Calculations with r2SCAN in GPAW give the density, maximum atomic spin moment and mean nearest-neighbour distance shown here. The set holds 9 crystals of two elements. One column is different. The mean atomic mass comes from the formula, not from the calculations.

| crystal | structure | density (g/cm³) | max. spin moment of an atom (μB) | mean nearest-neighbour distance (Å) | mean atomic mass (u) |
|---|---|---|---|---|---|
| TaCo | CsCl type | 13.68 | 1.633 | 2.664 | 119.9 |
| TaFe | CsCl type | 13.57 | 1.614 | 2.660 | 118.4 |
| Co2Pd | CdI2 type | 10.00 | 2.038 | 2.487 | 74.8 |
| MnRh | CsCl type | 9.33 | 3.666 | 2.632 | 78.9 |
| TiAg | CsCl type | 7.43 | 0.715 | 2.828 | 77.9 |
| V3Zn | Cu3Au type | 6.70 | 0.484 | 2.674 | 54.6 |
| MnO | rock salt | 5.25 | 4.452 | 2.239 | 35.5 |
| CrBr2 | rutile | 4.16 | 3.534 | 2.539 | 70.6 |
| TiCl2 | fluorite | 3.21 | 1.483 | 2.712 | 39.6 |

Crystals with a larger mean nearest-neighbour distance mostly have a smaller maximum atomic spin moment. The trend is not strict. Take MnRh and Co2Pd. MnRh has the larger mean nearest-neighbour distance, 2.632 Å against 2.487 Å. But its maximum atomic spin moment is larger, 3.666 μB against 2.038 μB. Of all the crystals here, MnO has the largest maximum atomic spin moment. Its value is 4.452 μB. The smallest maximum atomic spin moment is that of V3Zn, 0.484 μB.